The following table gives the volume per atom, maximum zone-centre phonon frequency without LO shift and minimum optical phonon frequency of 9 crystals of space group I-4m2, as calculated in MACE with MACE-MPA-0.

| crystal | volume per atom (Å³) | max. phonon at Γ, no LO shift (cm⁻¹) | min. optical phonon at Γ (cm⁻¹) |
|---|---|---|---|
| Si2Ge3Pb | 24.65 | 301.04 | 54.07 |
| Sc2GeS4 | 20.89 | 282.85 | -59.88 |
| GeSb2S4 | 23.43 | 225.21 | -174.09 |
| TiTaO4 | 12.54 | 484.20 | 63.91 |
| Si3GeC2 | 13.31 | 684.68 | 140.79 |
| YAl2InN4 | 11.53 | 612.12 | -325.18 |
| Si4SnC5 | 11.56 | 814.81 | 124.90 |
| HfSiGeSnO8 | 11.42 | 939.15 | 102.24 |
| Hf2SiPbO8 | 12.59 | 897.30 | -45.15 |

In most cases, a larger volume per atom goes together with a lower maximum zone-centre phonon frequency without LO shift. Compare Hf2SiPbO8 and YAl2InN4: the volume per atom is larger for Hf2SiPbO8 (12.59 Å³ as opposed to 11.53 Å³), yet the maximum zone-centre phonon frequency without LO shift of Hf2SiPbO8 is higher, at 897.30 cm⁻¹ against 612.12 cm⁻¹. A negative entry among the phonon frequencies should be read as an imaginary frequency. It indicates that the structure is not stable in this form.